We calculated the density of states near the Fermi level and work function of 13 films with (010) faces with AM05, using SIESTA, and collected the results in the table below. Structural relaxation had been performed beforehand with PBE.

| crystal | crystal structure | film | DOS within 0.2 eV of the Fermi level (states/eV per atom) | work function (eV) |
|---|---|---|---|---|
| Hf2TaNbC4(010) | C2/m | 6.4 Å | 0.414 | 3.4 |
| Nb3AsP2(010) | Imm2 | 15.2 Å | 0.485 | 4.3 |
| TiVSi4(010) | Amm2 | 7.0 Å | 0.525 | 4.3 |
| TiSi2(010) | Fddd | 8.3 Å | 0.548 | 4.3 |
| NiPdSi2(010) | Pmc2_1 | 5.9 Å | 0.569 | 4.2 |
| HfCo2WSi2(010) | Pmc2_1 | 21.2 Å | 0.602 | 3.5 |
| AlNiCu(010) | Cm | 6.8 Å | 0.687 | 4.1 |
| CrFeTe2(010) | Imm2 | 11.4 Å | 0.690 | 4.4 |
| CoNiSiGe(010) | Pmn2_1 | 10.7 Å | 0.790 | 4.5 |
| TiSi(010) | Cmmm | 8.4 Å | 0.880 | 3.3 |
| Ti2AlSi(010) | – | 7 Å, Al at the surface | 0.908 | 3.9 |
| TiTaSi4(010) | Amm2 | 3.6 Å | 0.984 | 4.5 |
| NbMo(010) | Cmmm | 4.6 Å | 1.310 | 4.2 |

The values gave no indication of a clear link between the density of states near the Fermi level and the work function. Of the crystals listed, NbMo(010) had the highest density of states near the Fermi level (1.310 states/eV per atom) and Hf2TaNbC4(010) the lowest (0.414 states/eV per atom).